**Table of distance to the site's neighbours, substitution energy and change in volume per atom for point defects in crystals that contain sulfur**

The table below lists the distance to the site's neighbours, substitution energy and change in volume per atom of 15 point defects in crystals that contain sulfur, as calculated with PBE+D3(BJ) in GPAW.

```
crystal,crystal structure,defect,mean distance to neighbours (Å),substitution energy (eV),change in volume (%)
MoSnS4,P-6m2,"Cu-doped, cell of 24 atoms",2.43,1.0,-3.6
WTeS,P3m1,"P-doped, cell of 36 atoms",2.44,0.0,-1.8
GaIn3Se2S2,P3m1,"Zn-doped, −3% biaxial strain in the (0001) plane, cell of 32 atoms",2.48,0.8,-1.7
TiS2,CdI2 type,"As-doped, cell of 27 atoms",2.57,2.0,-0.9
Al4TeSeS2,P3m1,"Si-doped, cell of 32 atoms",2.34,1.9,-0.7
Mo4TeSeS6,P3m1,"P-doped, cell of 36 atoms",2.43,1.6,-0.6
WMoSeS3,P3m1,"As-doped, cell of 36 atoms",2.54,1.5,-0.6
PtSnSe3S,P3m1,"Cl-doped, cell of 24 atoms",2.56,0.3,-0.1
ReMoTeS3,P3m1,"Sb-doped, cell of 24 atoms",2.79,-0.2,0.1
MoS2,P6_3/mmc,"Ta-doped, cell of 24 atoms",2.43,-0.5,0.5
GaInSeS,R3m,"Sb-doped, cell of 28 atoms",2.62,1.7,0.7
Hf2TeSe2S,P3m1,"Br-doped, +1.2% biaxial strain in the (0001) plane, cell of 24 atoms",2.81,0.4,1.0
MoSeS,P-6m2,"Sb-doped, cell of 24 atoms",2.72,1.9,1.1
Ga3InS4,P3m1,"Sn-doped, cell of 32 atoms",2.60,1.6,1.8
Mo2Se3S,P3m1,"Bi-doped, cell of 24 atoms",2.80,5.5,4.4
```

The largest change in volume per atom is found for Bi-doped Mo2Se3S and the smallest for Cu-doped MoSnS4. In general, a larger distance to the site's neighbours goes together with a larger change in volume per atom. Compare As-doped TiS2 with Ta-doped MoS2. The distance to the site's neighbours is larger for As-doped TiS2 (2.57 Å, against 2.43 Å), while the change in volume per atom of As-doped TiS2 is smaller (-0.9 %, against 0.5 %). Another case that does not follow the tendency concerns P-doped WTeS and Si-doped Al4TeSeS2. P-doped WTeS has the larger distance to the site's neighbours of the two (2.44 Å compared with 2.34 Å), whereas its change in volume per atom is smaller, at -1.8 % compared with -0.7 % for Si-doped Al4TeSeS2. The distance to the site's neighbours of Br-doped Hf2TeSe2S, 2.81 Å, lies close to that of Bi-doped Mo2Se3S, 2.80 Å. The change in volume per atom, however, is 1.0 % for Br-doped Hf2TeSe2S and 4.4 % for Bi-doped Mo2Se3S.